Results for effective hole mass, effective electron mass and volume per atom of crystals that contain nitrogen

In the table that follows, 8 crystals that contain nitrogen are listed together with their effective hole mass, effective electron mass and volume per atom, as calculated with PBEsol in the unnamed code.

```
crystal	structure	hole mass (mₑ)	electron mass (mₑ)	volume per atom (Å³)
SbNO	I2_12_12_1	2.809	0.441	20.0
Y2ScGaN4	Cm	0.588	0.298	12.6
Sc3Al3Ga2B4N12	P3	1.177	0.720	9.8
Al3P2N	Cmc2_1	0.574	0.353	16.3
HfGaN2F	P-6m2	0.265	0.210	12.1
Sc3GaN4	R-3m	0.670	0.326	10.7
Ga2InN3	Cmc2_1	0.307	0.109	12.6
ScAl2N3	P6_3mc	2.033	0.875	11.6
```

A tendency is seen for the effective electron mass to increase with the effective hole mass: crystals with a larger effective hole mass mostly show a larger effective electron mass. The tendency does not hold for SbNO and Sc3Al3Ga2B4N12. Here SbNO has the larger effective hole mass (2.809 mₑ, against 1.177 mₑ for Sc3Al3Ga2B4N12), but its effective electron mass, 0.441 mₑ, is smaller than the 0.720 mₑ found for Sc3Al3Ga2B4N12. The 5 crystals that contain gallium have a mean effective hole mass of 0.601 mₑ, while the mean for the remaining crystals is 1.805 mₑ. The effective hole mass ranges from 0.265 mₑ for HfGaN2F to 2.809 mₑ for SbNO.

Calculations of this kind do not show whether all of these crystals can be made, and some of them exist only on paper.